Crystals of space group P-3m1 that contain phosphorus: maximum atomic spin moment, degree of spin polarisation near the Fermi level and mean nearest-neighbour distance

The table below lists the maximum atomic spin moment, degree of spin polarisation near the Fermi level and mean nearest-neighbour distance of 8 crystals of space group P-3m1 that contain phosphorus. I calculated all values with PBEsol in VASP.

| crystal | max. spin moment of an atom (μB) | degree of spin polarisation (%) | mean nearest-neighbour distance (Å) |
|---|---|---|---|
| SrMn2P2 | 1.81 | 14.4 | 2.3839 |
| EuMn2P2 | 6.40 | 39.5 | 2.3690 |
| MnNiP2 | 1.75 | 11.5 | 2.2900 |
| EuCd2P2 | 6.57 | 96.0 | 2.6848 |
| BaMn2P2 | 1.84 | 6.8 | 2.4212 |
| NbMnP2 | 1.82 | 5.0 | 2.3609 |
| VMnP2 | 1.42 | 10.3 | 2.3063 |
| MnMoP2 | 1.53 | 3.0 | 2.3268 |

- The maximum atomic spin moment ranges from 1.42 μB for VMnP2 up to 6.57 μB for EuCd2P2.
- A larger mean nearest-neighbour distance tends to come with a larger maximum atomic spin moment here, although the pattern is not strict.
- Among the exceptions I count SrMn2P2 and EuMn2P2. Here the crystal with the larger mean nearest-neighbour distance, SrMn2P2 (2.3839 Å against 2.3690 Å), has the smaller maximum atomic spin moment (1.81 μB against 6.40 μB).